Calculated outward shift of the neighbours and maximum shift of a host atom of 19 germanium vacancies. Method r2SCAN, program unnamed.

<table>
<tr><th>crystal</th><th>crystal structure</th><th>defect</th><th>mean outward shift of neighbours (Å)</th><th>max. shift of a host atom (Å)</th></tr>
<tr><td>Si2GeSnC2</td><td>P3m1</td><td>Ge vacancy (site 2 of 2), cell of 47 atoms</td><td>-0.54</td><td>1.87</td></tr>
<tr><td>Ge7Sn</td><td>Pmn2_1</td><td>Ge vacancy (site 1 of 7), cell of 31 atoms</td><td>-0.47</td><td>1.77</td></tr>
<tr><td>Si2Ge7Sn5</td><td>R3m</td><td>Ge vacancy (site 4 of 7), cell of 41 atoms</td><td>-0.47</td><td>0.92</td></tr>
<tr><td>Si7Ge4Sn</td><td>Cm</td><td>Ge vacancy (site 1 of 4), cell of 23 atoms</td><td>-0.22</td><td>0.65</td></tr>
<tr><td>SiGe6Sn</td><td>R3m</td><td>Ge vacancy (site 6 of 6), cell of 31 atoms</td><td>-0.10</td><td>0.52</td></tr>
<tr><td>NiPd2RuGe2</td><td>P-4m2</td><td>Ge vacancy, cell of 23 atoms</td><td>-0.06</td><td>0.43</td></tr>
<tr><td>SiGe9</td><td>R3m</td><td>Ge vacancy (site 5 of 9), cell of 29 atoms</td><td>-0.31</td><td>0.42</td></tr>
<tr><td>SiGeSn</td><td>P3m1</td><td>Ge vacancy (next to 4 Sn), cell of 23 atoms</td><td>-0.24</td><td>0.41</td></tr>
<tr><td>SiGe3Sn2N8</td><td>R3m</td><td>Ge vacancy, cell of 27 atoms</td><td>0.17</td><td>0.32</td></tr>
<tr><td>SiGe</td><td>P2_1</td><td>Ge vacancy (site 1 of 8), cell of 31 atoms</td><td>-0.23</td><td>0.29</td></tr>
<tr><td>Ti3GeO8</td><td>C2/m</td><td>Ge vacancy, cell of 47 atoms</td><td>0.19</td><td>0.24</td></tr>
<tr><td>TiSiGe</td><td>Fdd2</td><td>Ge vacancy, cell of 35 atoms</td><td>-0.05</td><td>0.19</td></tr>
<tr><td>CuIrGeS4</td><td>Imma</td><td>Ge vacancy, cell of 27 atoms</td><td>0.02</td><td>0.15</td></tr>
<tr><td>HfZn2Ge</td><td>P4/mmm</td><td>Ge vacancy, cell of 31 atoms</td><td>-0.07</td><td>0.15</td></tr>
<tr><td>Ti6Ni16Ge7</td><td>Fm-3m</td><td>Ge vacancy (site 2 of 2), cell of 28 atoms</td><td>-0.11</td><td>0.11</td></tr>
<tr><td>LaIr3Ge2</td><td>P6/mmm</td><td>Ge vacancy, cell of 35 atoms</td><td>-0.01</td><td>0.11</td></tr>
<tr><td>Si2Ge3Sn</td><td>Cm</td><td>Ge vacancy (site 4 of 4), cell of 35 atoms</td><td>-0.02</td><td>0.11</td></tr>
<tr><td>SiGe3O8</td><td>P2/m</td><td>Ge vacancy (site 2 of 2), cell of 47 atoms</td><td>0.05</td><td>0.10</td></tr>
<tr><td>Zr3Ti3SiGe2</td><td>P-62m</td><td>Ge vacancy, cell of 26 atoms</td><td>0.01</td><td>0.04</td></tr>
</table>

- Where outward shift of the neighbours is larger, maximum shift of a host atom is mostly smaller.
- Against the trend, the Ge vacancy in SiGe3Sn2N8 has a larger outward shift of the neighbours than the Ge vacancy in Ti6Ni16Ge7, 0.17 Å against -0.11 Å, while its maximum shift of a host atom of 0.32 Å is larger than the 0.11 Å of the Ge vacancy in Ti6Ni16Ge7.
- Likewise, the Ge vacancy in Ti3GeO8 has a larger outward shift of the neighbours than the Ge vacancy in LaIr3Ge2 (0.19 Å against -0.01 Å) but a larger maximum shift of a host atom (0.24 Å against 0.11 Å).
- For the 8 crystals that contain tin, the mean outward shift of the neighbours is -0.24 Å, compared with -0.05 Å for the rest.
- Outward shift of the neighbours ranges from -0.54 Å for the Ge vacancy in Si2GeSnC2 to 0.19 Å for the Ge vacancy in Ti3GeO8.